Crystals that contain strontium: calculated volume per atom and maximum atomic spin moment

Calculated values only: volume per atom and maximum atomic spin moment of 11 crystals that contain strontium, obtained with VASP 6.6.1 at the PBE+U level. Mean atomic masses come from the formulas, not from the calculations.

| crystal | structure | mean atomic mass (u) | volume per atom (Å³) | max. spin moment of an atom (μB) |
|---|---|---|---|---|
| Sr3VAuO6 | R-3c | 55 | 14.49 | 0.0 |
| Sr2LuVO6 | Fm-3m | 50 | 13.32 | 0.0 |
| Sr2VRhO6 | Fm-3m | 43 | 12.04 | 0.0 |
| Sr3Ni2WO9 | P-3m1 | 47 | 12.43 | 1.6 |
| SrCo3Rh4O12 | Im-3 | 43 | 10.51 | 1.9 |
| SrCr4Ni3O12 | Im-3 | 33 | 10.15 | 2.2 |
| SrCoSn2O6 | C2/c | 48 | 13.77 | 2.7 |
| BaSr3Co4F16 | Cm | 39 | 14.70 | 2.8 |
| Sr3Cr2Ge4O14 | P1 | 38 | 13.77 | 2.9 |
| Ba2SrMn6O15 | C2/m | 39 | 12.16 | 3.3 |
| Sr3V2FeO9 | P-3m1 | 38 | 11.97 | 4.2 |

Broadly, where the maximum atomic spin moment is larger, the mean atomic mass is lower. Not every pair fits. Ba2SrMn6O15 has 3.3 μB for the maximum atomic spin moment and SrCr4Ni3O12 has 2.2 μB, but the mean atomic mass of Ba2SrMn6O15 (39 u) is higher than that of SrCr4Ni3O12 (33 u). Some of these crystals exist only on paper. Calculations like these cannot say which ones can be made.